This table covers 8 crystals that contain nickel. For each, the effective electron mass, formation energy and net spin moment per atom were computed with PBEsol. Quantum ESPRESSO was used.

<table>
<tr><th>crystal</th><th>electron mass (mₑ)</th><th>formation energy (eV/atom)</th><th>net moment per atom (μB)</th></tr>
<tr><td>MgNi3O4 (Pm-3m)</td><td>1.19</td><td>-1.20</td><td>0.000</td></tr>
<tr><td>NiSb2O6 (P-31m)</td><td>0.26</td><td>-1.17</td><td>0.222</td></tr>
<tr><td>TiZn2Ni2SiO8 (Imm2)</td><td>1.84</td><td>-1.83</td><td>0.286</td></tr>
<tr><td>TiZnNi3SiO8 (R3m)</td><td>2.00</td><td>-1.72</td><td>0.429</td></tr>
<tr><td>MnNiAs2O6 (R3m)</td><td>0.74</td><td>-1.15</td><td>0.500</td></tr>
<tr><td>TiNi2O4 (spinel)</td><td>2.62</td><td>-1.69</td><td>0.571</td></tr>
<tr><td>TiNi4SiO8 (F-43m)</td><td>1.74</td><td>-1.61</td><td>0.571</td></tr>
<tr><td>MgNi2O3 (P-3m1)</td><td>1.09</td><td>-1.28</td><td>0.667</td></tr>
</table>

Of all entries, the effective electron mass of TiNi2O4 is largest (2.62 mₑ). That of NiSb2O6 is smallest (0.26 mₑ). The effective electron mass and the formation energy tend to move in opposite directions. A larger effective electron mass is mostly found with a lower formation energy. Against this tendency, the formation energy of TiNi2O4 (-1.69 eV/atom) is higher than that of TiZn2Ni2SiO8 (-1.83 eV/atom), although TiNi2O4 has a larger effective electron mass (2.62 mₑ against 1.84 mₑ).